## Results for crystals that contain tin: shear modulus and mean nearest-neighbour distance

This table contains calculated values of shear modulus and mean nearest-neighbour distance for 9 crystals that contain tin. The calculations used r2SCAN and were carried out in VASP 6.6.1.

```
crystal     structure  shear modulus (GPa)  mean nearest-neighbour distance (Å)
La3Sn      Cu3Au type                 24.0                               3.5687
Mg3Sn      Cu3Au type                 29.2                               3.1445
Ti3Sn      Cu3Au type                 49.2                               2.9404
Ba6GeSnO2       Fm-3m                 28.0                               2.9355
GeSnS2         P4/mmm                 35.5                               2.8089
Si4GeSn3        P-43m                 46.0                               2.5052
Si2GeSn          Fmm2                 38.9                               2.4482
Si3Sn            C2/m                 53.9                               2.4049
SnO2         I4_1/amd                 55.9                               2.0549
```

Shear modulus ranges from 24.0 GPa for La3Sn to 55.9 GPa for SnO2. In general, where the mean nearest-neighbour distance is larger, the shear modulus is lower.

Ti3Sn and GeSnS2 deviate from this tendency. Ti3Sn has the larger mean nearest-neighbour distance of the two (2.9404 Å against 2.8089 Å), yet its shear modulus is higher than that of GeSnS2 (49.2 GPa against 35.5 GPa). Ti3Sn and Ba6GeSnO2 have nearly the same mean nearest-neighbour distance (2.9404 Å and 2.9355 Å) but clearly different shear moduli (49.2 GPa and 28.0 GPa).